Crystals of space group Imm2 that contain tellurium: volume per atom and longitudinal speed of sound

We calculated the volume per atom and longitudinal speed of sound of 6 crystals of space group Imm2 that contain tellurium. The method was PBEsol, and the runs were done in GPAW.

```
crystal    volume per atom (Å³)  longitudinal speed of sound (km/s)
ZnCdHgTe3                 31.95                               3.191
Cd2HgTe2S                 30.83                               3.216
Cd3Te2Se                  31.80                               3.341
ZnCd2Te3                  31.70                               3.364
Zn3Te2Se                  25.89                               3.970
Mg3TeSeS                  27.00                               4.508
```

Put the longitudinal speed of sound next to the volume per atom. Where the longitudinal speed of sound is higher, the volume per atom is mostly smaller. Compare Cd3Te2Se with Cd2HgTe2S. The longitudinal speed of sound is 3.341 km/s for Cd3Te2Se and 3.216 km/s for Cd2HgTe2S. The volume per atom is 31.80 Å³ for Cd3Te2Se and 30.83 Å³ for Cd2HgTe2S. So here the trend breaks, since the volume per atom of Cd3Te2Se is larger.

In the table, Mg3TeSeS has the highest longitudinal speed of sound. That value is 4.508 km/s. At the other end sits ZnCdHgTe3, with 3.191 km/s. Take the 3 crystals that contain selenium as one group. Their longitudinal speed of sound averages 3.940 km/s. Everything else averages 3.257 km/s.